Volume per atom and density of states near the Fermi level for crystals that contain carbon

The data set covers 11 crystals that contain carbon. Their volume per atom and density of states near the Fermi level are computed values, from PBE+D3(BJ) calculations run in GPAW. The mean atomic mass is not a calculated result. It follows directly from the chemical formula.

| crystal | volume per atom (Å³) | mean atomic mass (u) | DOS within 0.2 eV of the Fermi level (states/eV per atom) |
|---|---|---|---|
| NbBiC2 (P6_3mc) | 18.3 | 81 | 0.18 |
| Sn2CS2 (I4/mmm) | 17.8 | 63 | 0.28 |
| NbBiC2 (P3m1) | 17.0 | 81 | 0.43 |
| WTeC (Cmc2_1) | 16.5 | 108 | 0.49 |
| MoTeC (Cmc2_1) | 16.5 | 79 | 0.53 |
| VBiC2 (P3m1) | 15.3 | 71 | 0.49 |
| TaPC2 (P3m1) | 13.3 | 59 | 0.26 |
| SnC3 (Pmm2) | 12.7 | 39 | 0.14 |
| Li2Be2TeC (P4mm) | 12.3 | 29 | 0.17 |
| GeC (rock salt) | 10.2 | 42 | 0.41 |
| SiC (NiAs type) | 8.3 | 20 | 0.11 |

The largest volume per atom in the table belongs to NbBiC2 (P6_3mc) (18.3 Å³), and the smallest to SiC (8.3 Å³). Sorting the table by volume per atom shows that the mean atomic mass is mostly higher where the volume per atom is larger, though not in every case. The trend does not hold for Sn2CS2 and WTeC. Although Sn2CS2 has the larger volume per atom of the two (17.8 Å³ versus 16.5 Å³), its mean atomic mass of 63 u is lower than that of WTeC (108 u). Averaged over the 3 entries that contain bismuth, the volume per atom is 16.9 Å³, compared with 13.4 Å³ for the rest.